## Young's modulus and Poisson's ratio of crystals of space group Cmmm

Collected here are 8 crystals of space group Cmmm together with their Young's modulus and Poisson's ratio, as calculated in LAMMPS with MEAM. The column with the mean atomic mass comes from the formula of each crystal, not from the calculations.

| crystal | mean atomic mass (u) | Young's modulus (GPa) | Poisson's ratio |
|---|---|---|---|
| Cr5Ni | 53 | 292 | 0.247 |
| CoNi3 | 59 | 247 | 0.299 |
| MnFe2Ni9 | 58 | 219 | 0.300 |
| MnFe3 | 56 | 200 | 0.297 |
| CoCu3 | 62 | 160 | 0.340 |
| MnCo3 | 58 | 143 | 0.372 |
| Cu5Pt | 85 | 129 | 0.359 |
| Li5Mg3 | 13 | 27 | 0.233 |

The Poisson's ratio does not follow the Young's modulus in any clear way here.